Grüneisen parameter, basal-plane thermal expansion coefficient at 300 K, entropy at 298 K and mean nearest-neighbour distance for a set of crystals that contain nitrogen

For 10 crystals that contain nitrogen, we calculated the Grüneisen parameter, basal-plane thermal expansion coefficient at 300 K, entropy at 298 K and mean nearest-neighbour distance with PBEsol, using Quantum ESPRESSO, and collect the results in the following table.

\begin{tabular}{lrrrrr}
\hline
crystal & structure & Grüneisen parameter at 300 K & basal-plane thermal expansion coefficient at 300 K (×10⁻⁶/K) & entropy at 298 K (J/(K·mol of atoms)) & mean nearest-neighbour distance (Å) \\
\hline
AlBN2 & P-4m2 & 1.008 & 3.96 & 7 & 1.6928 \\
TaN & NiAs type & 1.686 & 5.98 & 19 & 2.2202 \\
NbN & NiAs type & 1.655 & 6.19 & 15 & 2.1931 \\
B2AsN & P-4m2 & 1.190 & 6.42 & 11 & 1.7712 \\
CdGeN2 & R3m & 0.894 & 7.77 & 22 & 1.9247 \\
GaAlN2 & R-3m & 1.929 & 8.82 & 15 & 2.0557 \\
Ga3P2N & P3m1 & 0.965 & 9.05 & 25 & 2.1534 \\
InAlN2 & R-3m & 1.959 & 9.68 & 17 & 2.1390 \\
GaIn2N3 & P-3m1 & 2.673 & 14.88 & 24 & 2.2317 \\
Sr2IN & R-3m & 1.574 & 16.91 & 37 & 2.8277 \\
\hline
\end{tabular}

In most cases, a larger basal-plane thermal expansion coefficient at 300 K goes together with a higher entropy at 298 K. A comparison of GaAlN2 with TaN runs against this tendency: GaAlN2 has a larger basal-plane thermal expansion coefficient at 300 K (8.82 ×10⁻⁶/K against 5.98 ×10⁻⁶/K), and yet its entropy at 298 K, 15 J/(K·mol of atoms), is lower than the 19 J/(K·mol of atoms) of TaN. The largest basal-plane thermal expansion coefficient at 300 K in the table belongs to Sr2IN, with 16.91 ×10⁻⁶/K, and the smallest basal-plane thermal expansion coefficient at 300 K to AlBN2, with 3.96 ×10⁻⁶/K.